## Crystals that contain indium: minimum optical phonon frequency and mean nearest-neighbour distance

Below, 7 crystals that contain indium are compared by their minimum optical phonon frequency and mean nearest-neighbour distance. Every entry is a calculated result, obtained with PBEsol+D3 in GPAW 26.7.0.

```
crystal  structure  min. optical phonon at Γ (cm⁻¹)  mean nearest-neighbour distance (Å)
InTe      P6_3/mmc                             18.4                                2.777
InSe      P6_3/mmc                             20.0                                2.627
In2BiAs      P-4m2                             26.4                                2.705
GaInAsP       P3m1                             44.7                                2.464
GaInSe2        R3m                             48.3                                2.541
GaInS2         R3m                             59.1                                2.424
GaIn2P3      I-4m2                             59.5                                2.453
```

In general, the minimum optical phonon frequency falls as the mean nearest-neighbour distance rises, though not in every case. The tendency does not hold for In2BiAs and InSe. Of the two, In2BiAs has the larger mean nearest-neighbour distance, at 2.705 Å compared with 2.627 Å. Its minimum optical phonon frequency, however, is higher: 26.4 cm⁻¹ compared with 20.0 cm⁻¹.

The minimum optical phonon frequency ranges from 18.4 cm⁻¹ for InTe to 59.5 cm⁻¹ for GaIn2P3. Averaged over the 4 crystals that contain gallium, the minimum optical phonon frequency is 52.9 cm⁻¹. The remaining crystals average 21.6 cm⁻¹.